Ionisation energy, band gap and electron affinity across a set of films that contain gallium

We start from 10 films that contain gallium. For each of them the table gives the ionisation energy, band gap and electron affinity, calculated at the LDA level with CP2K. The crystal structures had been relaxed with r2SCAN before these calculations.

```
crystal,crystal structure,film,ionisation energy (eV),band gap (eV),electron affinity (eV)
GaInF6(11-20),R-3,7.8 Å,10.0,3.240,6.77
GaTlTe2(100),I4/mcm,4.2 Å,5.3,0.774,4.58
AlGaInAs3(10-10),P6_3mc,10.6 Å,4.9,0.765,4.16
GaAlAs2(100),Pmn2_1,8.1 Å,5.2,1.095,4.14
AlGaAsP(11-20),P3m1,9.8 Å,5.4,1.378,4.04
AlGa3P2N2(010),Cm,7.0 Å,5.6,1.562,4.03
Ga4CdAs4S(11-20),R3m,8.0 Å,5.2,1.259,3.98
ScGaCu2O4(11-20),P-3m1,7.7 Å,4.7,0.902,3.85
Ga2InP3(110),Cmc2_1,3.9 Å,5.9,2.110,3.76
Sc5GaN6(010),C2/m,9.4 Å,3.9,0.872,3.07
```

Crystals with a larger band gap mostly have a higher ionisation energy as well, although this is a tendency rather than a strict rule. The tendency does not hold for ScGaCu2O4(11-20) and GaTlTe2(100). The band gap of ScGaCu2O4(11-20) is larger, 0.902 eV against 0.774 eV, but its ionisation energy, 4.7 eV, is lower than that of GaTlTe2(100), 5.3 eV.

No crystal in the table exceeds GaInF6(11-20) in band gap (3.240 eV), and none falls below AlGaInAs3(10-10) (0.765 eV). Averaged over the 3 crystals that contain indium, the band gap is 2.038 eV. For the remaining crystals the average is 1.120 eV.